The minimum direct gaps of 6 crystals of space group R3m that contain selenium were calculated with mBEEF in VASP 6.6.1 and are listed below. Structural relaxation was done separately, with r2SCAN+D3(BJ). The mean atomic mass follows directly from the formula and was not calculated.

| crystal | mean atomic mass (u) | minimum direct gap (eV) |
|---|---|---|
| Al2TeSe | 65.13 | 2.03 |
| AlSe | 52.98 | 2.94 |
| Ga2TeSe | 86.50 | 0.96 |
| InSe | 96.90 | 0.91 |
| GaSe | 74.35 | 1.56 |
| In2TeSe | 109.05 | 0.59 |

Range of the minimum direct gap: from 0.59 eV for In2TeSe to 2.94 eV for AlSe. Without exception, the order by minimum direct gap is the order by mean atomic mass reversed.